The table below lists the densities of states near the Fermi level of 9 crystals of space group Pm, calculated with LDA in VASP 6.6.1. Before these calculations, all structures were relaxed with a different method, PBEsol. The mean atomic mass depends only on the formula, so it is not a result of the calculations.

| crystal | mean atomic mass (u) | DOS within 0.2 eV of the Fermi level (states/eV per atom) |
|---|---|---|
| Ta2NbCN2 | 82.47 | 0.23 |
| ZrNb2IrSi4 | 72.70 | 0.44 |
| Cu3AgPt2 | 114.78 | 0.36 |
| AlGa3As3N | 59.37 | 0.04 |
| Ti3WSi2Ge2 | 66.11 | 0.54 |
| NbW2CN2 | 83.44 | 0.35 |
| CoPt3Si4 | 94.56 | 0.27 |
| Ni2PdIrSi2Ge2 | 77.18 | 0.30 |
| Zn3Pt3Ge2 | 115.83 | 0.32 |

The density of states near the Fermi level and the mean atomic mass appear to vary independently here. Averaged over the 3 crystals that contain nitrogen, the density of states near the Fermi level is 0.21 states/eV per atom. For the remaining crystals the mean is 0.37 states/eV per atom.